# Formation energy, mean nearest-neighbour distance and maximum atomic spin moment: crystals that contain oxygen

Here are 14 crystals that contain oxygen. The formation energy, mean nearest-neighbour distance and maximum atomic spin moment in each row come from r2SCAN calculations run in VASP.

```
crystal,formation energy (eV/atom),mean nearest-neighbour distance (Å),max. spin moment of an atom (μB)
Pr2SeO2 (P-3m1),-3.43,2.520,1.85
KHf2FeO6 (Amm2),-2.82,2.063,4.03
YNbMn2O6 (Cc),-2.75,1.990,4.49
TaFeO4 (P2/c),-2.52,1.937,4.15
Na2VO3 (Cmc2_1),-2.35,1.949,0.99
FePO4 (Cmcm),-2.13,1.596,4.19
VCdO3 (I4/mcm),-2.08,2.000,1.04
SrTiFe2O6 (P4/mmm),-1.98,2.013,3.39
Eu4As2O (I4/mmm),-1.91,2.669,6.59
BaFe2SnO6 (P4/mmm),-1.71,2.087,3.41
Mn2SeSO8 (Amm2),-1.50,1.650,4.58
CrCu2O4 (Imma),-1.31,1.920,2.45
Al2FeRuO6 (C2/m),-1.27,1.876,3.75
ZnCuO2 (I4_1/amd),-1.08,2.051,0.62
```

The formation energy ranges from -3.43 eV/atom for Pr2SeO2 up to -1.08 eV/atom for ZnCuO2. In this table the formation energy and the mean nearest-neighbour distance show no clear relation.